**Summary of cohesive energies across crystals that contain sulfur**

I've put the cohesive energies of 12 crystals that contain sulfur into the table below. The figures come from RPA@HF calculations run in VASP. Bear in mind that the structures were relaxed with a different method, r2SCAN+D3(BJ), before these runs. Just to be clear, the mean atomic masses are not computed results but are simply derived from the formulae.

| crystal | structure | cohesive energy (eV/atom) | mean atomic mass (u) |
|---|---|---|---|
| GeS2 | P4_2/nmc | 3.31 | 45.58 |
| SnSeS | P2/m | 2.99 | 76.58 |
| SiS2 | Ibam | 3.99 | 30.74 |
| SiTeS | Ima2 | 3.37 | 62.58 |
| SO2 | Aea2 | 3.33 | 21.35 |
| SiS2 | P4_2/nmc | 3.92 | 30.74 |
| CS2 | rutile | 3.70 | 25.38 |
| Si2TeS3 | Cm | 3.67 | 46.66 |
| SiS2 | CdI2 type | 3.82 | 30.74 |
| SiSeS | P2/m | 3.52 | 46.37 |
| CSO | R3m | 4.46 | 20.02 |
| InS | R3m | 3.12 | 73.44 |

The table suggests that the cohesive energy tends to be lower in crystals whose mean atomic mass is higher, at least as a rule. There are exceptions, such as SiS2 (Ibam) compared with SO2. The mean atomic mass is higher for SiS2 (Ibam), at 30.74 u rather than 21.35 u, and yet the cohesive energy is higher, at 3.99 eV/atom rather than 3.33 eV/atom. CSO has the highest cohesive energy in the table, at 4.46 eV/atom, and SnSeS the lowest, at 2.99 eV/atom.